Mean nearest-neighbour distance, density of states near the Fermi level and density of crystals that contain sulfur

Calculations with rev-vdW-DF2 in VASP 6.6.1 supply the mean nearest-neighbour distance, density of states near the Fermi level and density of 12 crystals that contain sulfur, which the following table sets side by side. One column, the mean atomic mass, stands apart: the formula determines it, not the calculations.

```
crystal            mean atomic mass (u)  mean nearest-neighbour distance (Å)  DOS within 0.2 eV of the Fermi level (states/eV per atom)  density (g/cm³)
CrPS3 (C2/m)                         36                               2.1732                                                       0.44             3.22
VSbS3 (P3m1)                         54                               2.4204                                                       0.29             3.87
SiSI2 (C2/m)                         78                               2.4255                                                       0.43             4.21
NbMoSeS3 (P3m1)                      61                               2.4649                                                       0.47             5.26
PtMoSnS6 (P3m1)                      67                               2.4697                                                       0.17             5.61
V2Te2SeS (P3m1)                      78                               2.5558                                                       0.75             6.03
ZrTaSe2S2 (Pm)                       82                               2.5372                                                       0.37             6.26
WSnSe2S2 (P2/m)                      87                               2.5090                                                       0.40             6.46
Cd4TeSe2S (P4mm)                     96                               2.7530                                                       0.19             6.63
Cd4SnTe4S (R3m)                     111                               2.9743                                                       0.25             6.77
TaFeTe2S2 (P-6m2)                    93                               2.5607                                                       1.12             7.38
TaMoTe2S2 (P3m1)                     99                               2.5586                                                       0.59             7.47
```

Where the mean nearest-neighbour distance is larger, the mean atomic mass tends to be higher too. Compare V2Te2SeS with WSnSe2S2. The mean nearest-neighbour distance is larger for V2Te2SeS, 2.5558 Å against 2.5090 Å, and still the mean atomic mass of V2Te2SeS is lower: 78 u against 87 u.